## Tellurium-doped crystals that contain sulfur, change in volume per atom, substitution energy, density of states near the Fermi level and distance to the site's neighbours

For 6 tellurium-doped crystals that contain sulfur we now have change in volume per atom, substitution energy, density of states near the Fermi level and distance to the site's neighbours, calculated at the r2SCAN+D3(BJ) level in the unnamed plane-wave code. They are all in the table.

```
crystal     crystal structure                      defect  change in volume (%)  substitution energy (eV)  DOS within 0.4 eV of the Fermi level (states/eV per atom)  mean distance to neighbours (Å)
TiPt3Se7S                  Pm  Te-doped, cell of 24 atoms                   1.0                      0.26                                                        0.1                           2.6132
TaPt3Se4S4               P3m1  Te-doped, cell of 36 atoms                   1.5                      1.15                                                        0.2                           2.8324
ReW3SeS7                 P3m1  Te-doped, cell of 36 atoms                   2.0                      1.61                                                        0.2                           2.7057
NbWSeS3                    Cm  Te-doped, cell of 24 atoms                   1.5                      0.92                                                        0.4                           2.7473
TaS2                     R-3m  Te-doped, cell of 24 atoms                   3.3                      1.50                                                        0.4                           2.7760
NbMoS4                     Cm  Te-doped, cell of 36 atoms                   2.1                      1.17                                                        0.5                           2.7314
```

The substitution energy runs from 0.26 eV for Te-doped TiPt3Se7S up to 1.61 eV for Te-doped ReW3SeS7. Roughly speaking, change in volume per atom follows substitution energy: a higher substitution energy mostly goes with a larger change in volume per atom. Compare Te-doped ReW3SeS7 with Te-doped TaS2: substitution energy is 1.61 eV and 1.50 eV, change in volume per atom is 2.0 % and 3.3 %. So Te-doped ReW3SeS7 has the higher substitution energy but the smaller change in volume per atom.